Each row of the table is one of 17 films with (100) faces, with its mean nearest-neighbour distance and work function as obtained from PBEsol calculations in GPAW.

```
crystal          crystal structure                    film  mean nearest-neighbour distance (Å)  work function (eV)
ScTaB2(100)                 Pmn2_1                   9.4 Å                                2.070                 3.7
Ge3C(100)                    P-4m2                  16.3 Å                                2.148                 4.4
PdSeS(100)                  Pca2_1                  11.5 Å                                2.277                 4.8
LuCoCuP2(100)                I-4m2                   5.6 Å                                2.337                 4.3
CuSe2(100)                    Pnnm                   5.0 Å                                2.362                 5.1
Cu2Pt(100)                  I4/mmm                   6.9 Å                                2.477                 4.7
NiCu5(100)                    C2/m                   6.1 Å                                2.479                 5.0
TiSi2(100)                    Fddd                   5.9 Å                                2.481                 4.0
HfTi2Si6(100)                    –  7 Å, Hf at the surface                                2.485                 3.7
NbNi3(100)                    Pmmn                   8.4 Å                                2.486                 4.9
YMnSi(100)                  P4/nmm                   5.8 Å                                2.524                 3.4
W2MoSi4Ge2(100)               Fmm2                   4.6 Å                                2.537                 4.7
WSiGe(100)                    I4mm                   8.1 Å                                2.579                 4.9
ZrSiSe(100)                 P4/nmm                   9.0 Å                                2.637                 4.5
Lu2InPd2(100)               P4/mbm                   3.8 Å                                2.700                 3.3
ZrHfAu4(100)                  C2/m                  13.1 Å                                2.863                 5.2
Ag3Sn(100)                    Pmmn                   9.6 Å                                2.902                 4.5
```

For these crystals, the work function does not follow the mean nearest-neighbour distance in any clear way. For NiCu5(100) the mean nearest-neighbour distance is 2.479 Å, and for HfTi2Si6(100) it is 2.485 Å, which is almost the same. The work function, on the other hand, is 5.0 eV for NiCu5(100) and 3.7 eV for HfTi2Si6(100). The two ends of the mean nearest-neighbour distance column are Ag3Sn(100), whose value of 2.902 Å is the largest, and ScTaB2(100), whose value of 2.070 Å is the smallest.